Calculated maximum atomic spin moment and volume per atom of crystals that contain cadmium

Listed below are the maximum atomic spin moment and volume per atom of 10 crystals that contain cadmium. All values were calculated with PBEsol in GPAW.

| crystal | structure | max. spin moment of an atom (μB) | volume per atom (Å³) |
|---|---|---|---|
| Al4CdCuO8 | F-43m | 0.60 | 10.09 |
| Mn2CdSi | P4/mmm | 2.19 | 13.37 |
| CdCoO2 | R-3m | 2.53 | 10.93 |
| CrCdO2 | P2_1/m | 2.97 | 14.09 |
| Mn2CdCo | F-43m | 3.13 | 13.46 |
| CdFeC2O6 | R-3 | 3.49 | 10.39 |
| K2MnCdCu2S4 | P-4m2 | 3.96 | 20.60 |
| MnZnCdTe3 | Imm2 | 4.11 | 30.51 |
| MnCdSeS | R3m | 4.16 | 19.40 |
| MnCdAg2Cl6 | R3 | 4.29 | 22.30 |

The maximum atomic spin moment ranges from 0.60 μB for Al4CdCuO8 to 4.29 μB for MnCdAg2Cl6. In general, the maximum atomic spin moment is larger for crystals whose volume per atom is larger. Mn2CdSi runs against this tendency: its volume per atom is larger than that of CdFeC2O6 (13.37 Å³ vs. 10.39 Å³), but its maximum atomic spin moment is smaller (2.19 μB vs. 3.49 μB). Averaged over the 4 crystals that contain oxygen, the maximum atomic spin moment is 2.40 μB. The remaining crystals average 3.64 μB.